Listed here are 10 crystals of three elements with their band gap, density and mean nearest-neighbour distance. The values come from calculations with LDA, run in ABINIT. Being fixed by the formula, the mean atomic mass is listed for reference and was not calculated.

| crystal | structure | mean atomic mass (u) | band gap (eV) | density (g/cm³) | mean nearest-neighbour distance (Å) |
|---|---|---|---|---|---|
| ZrSiO4 | F-43m | 30.6 | 4.841 | 2.225 | 1.664 |
| BaIF | P4/nmm | 94.4 | 3.663 | 5.869 | 2.926 |
| AlGa2P3 | P3m1 | 43.2 | 1.399 | 3.644 | 2.336 |
| Ga2AsP | I-42d | 61.3 | 1.183 | 4.919 | 2.359 |
| KCdP | P4/nmm | 60.8 | 0.562 | 4.240 | 2.872 |
| YNiBi | half-Heusler | 118.9 | 0.207 | 9.346 | 2.740 |
| InIrP | half-Heusler | 112.7 | 0.000 | 10.427 | 2.595 |
| BaAgAs | P6_3/mmc | 106.7 | 0.000 | 6.834 | 2.874 |
| SrHfSe3 | cubic perovskite | 100.6 | 0.000 | 6.358 | 2.752 |
| InAuSb2 | P3m1 | 138.8 | 0.000 | 7.636 | 2.670 |

The band gap and the mean atomic mass mostly move in opposite directions in this table. YNiBi runs against this tendency: its band gap of 0.207 eV is larger than that of SrHfSe3 (0.000 eV), yet its mean atomic mass, 118.9 u, is higher than the 100.6 u of SrHfSe3.